# Computed work function, surface energy and density of states near the Fermi level for films that contain tin

The table lists the work function, surface energy and density of states near the Fermi level of 14 films that contain tin, calculated with PBE in CP2K.

| crystal | crystal structure | film | work function (eV) | surface energy (J/m²) | DOS within 0.2 eV of the Fermi level (states/eV per atom) |
|---|---|---|---|---|---|
| InSn2(100) | P2_1 | 8.9 Å | 3.87 | 0.299 | 0.409 |
| CaZrCu2Sn2(11-20) | R3m | 6.7 Å | 3.90 | 1.229 | 0.793 |
| NiAuSn2(11-20) | P-3m1 | 4.2 Å | 4.23 | 0.694 | 0.430 |
| NaSn2As2(11-20) | R-3m | 6.1 Å | 4.26 | 0.572 | 0.866 |
| CdSnTe2(11-20) | R-3m | 6.7 Å | 4.28 | 0.351 | 0.363 |
| PdSn(100) | Pnma | 9.3 Å | 4.30 | 1.090 | 0.418 |
| LiAuSn(11-20) | P6_3/mmc | 7.1 Å | 4.31 | 0.670 | 0.453 |
| Ti3Sn(001) | Cmcm | 9.5 Å | 4.38 | 1.524 | 1.409 |
| Ag3Sn(100) | Pmmn | 9.8 Å | 4.44 | 0.558 | 0.263 |
| Sn4As3(10-11) | R-3m | 10.7 Å | 4.47 | 0.453 | 0.358 |
| CuAuSnBi(11-20) | P3m1 | 6.7 Å | 4.49 | 0.567 | 0.516 |
| Ni3Sn2Sb2(001) | C2/m | 5.2 Å | 4.50 | 0.381 | 0.632 |
| ZrSn2(010) | Fddd | 4.8 Å | 4.51 | 1.107 | 0.758 |
| Si3GeSnC3(11-20) | P3m1 | 5.1 Å | 4.60 | 1.025 | 0.242 |

Among these crystals, the work function is largest for Si3GeSnC3(11-20), at 4.60 eV, and smallest for InSn2(100), at 3.87 eV. The density of states near the Fermi level does not follow the work function in any clear way here. The work function hardly distinguishes NaSn2As2(11-20) from CdSnTe2(11-20), at 4.26 eV and 4.28 eV. The density of states near the Fermi level, at 0.866 states/eV per atom and 0.363 states/eV per atom, does.